Computed densities of states near the Fermi level for crystals that contain tellurium

What follows are the calculated densities of states near the Fermi level of 8 crystals that contain tellurium. The method was revTPSS, and the program was VASP. These calculations start from structures relaxed with rev-vdW-DF2. The mean atomic mass is not a computed result. It follows directly from each formula. Whether all of these crystals can be made is a question these calculations leave open. Some exist only on paper.

```
crystal     structure  mean atomic mass (u)  DOS within 0.2 eV of the Fermi level (states/eV per atom)
GaGe2SbTe5       P3m1                 108.3                                                      0.253
GaInGe2Te5       P3m1                 107.5                                                      0.321
Ga2Ge2Te5       P-3m1                 102.5                                                      0.356
WSnTe4          P-6m2                 135.5                                                      0.379
ZrPdTe4          P2/m                 118.0                                                      0.527
WPbTe2S2         P3m1                 118.4                                                      0.564
FeTe           P4/nmm                  91.7                                                      0.586
TaSnTe4         P-6m2                 135.0                                                      0.825
```

For this set of crystals, the density of states near the Fermi level does not track the mean atomic mass. The mean density of states near the Fermi level comes to 0.310 states/eV per atom for the 3 crystals that contain germanium. It comes to 0.576 states/eV per atom for all the others.